Computed mean nearest-neighbour distance, density, density of states near the Fermi level and degree of spin polarisation near the Fermi level of crystals that contain tellurium

The table below lists mean nearest-neighbour distance, density, density of states near the Fermi level and degree of spin polarisation near the Fermi level for 14 crystals that contain tellurium, all calculated with PBE+D3(BJ) in VASP.

| crystal | structure | mean nearest-neighbour distance (Å) | density (g/cm³) | DOS within 0.2 eV of the Fermi level (states/eV per atom) | degree of spin polarisation (%) |
|---|---|---|---|---|---|
| VSnTe4 | P-3m1 | 2.837 | 6.9 | 0.70 | 58.69 |
| Mn4TeSe3 | Amm2 | 2.385 | 6.4 | 0.56 | 42.64 |
| Mo2PTe2 | R-3m | 2.567 | 7.6 | 0.96 | 34.03 |
| VPd2Te4Se2 | P3m1 | 2.636 | 7.6 | 0.59 | 49.11 |
| HfTaVTe6 | P3m1 | 2.782 | 8.4 | 0.61 | 32.73 |
| VWTe2Se2 | P3m1 | 2.574 | 8.3 | 0.27 | 35.55 |
| VWTeS3 | P3m1 | 2.435 | 6.9 | 0.42 | 46.39 |
| V2TeSe2S | P3m1 | 2.468 | 5.9 | 0.53 | 45.35 |
| VTeSe | P-6m2 | 2.583 | 6.7 | 0.66 | 29.01 |
| MnInBiTe4 | R3m | 2.910 | 7.2 | 0.41 | 10.87 |
| V2Te2SeS | P3m1 | 2.541 | 6.3 | 0.72 | 35.15 |
| Fe4Te3Se | P4mm | 2.491 | 7.3 | 0.66 | 20.26 |
| MnFeTeSe | Pmm2 | 2.431 | 6.8 | 0.51 | 24.00 |
| Fe2TeSe | P4/nmm | 2.429 | 7.0 | 0.71 | 19.86 |

There is no obvious pattern connecting degree of spin polarisation near the Fermi level with density in the table. For VWTe2Se2 and V2Te2SeS the degree of spin polarisation near the Fermi level is almost equal (35.55 % vs. 35.15 %), whereas the density is clearly different (8.3 g/cm³ vs. 6.3 g/cm³).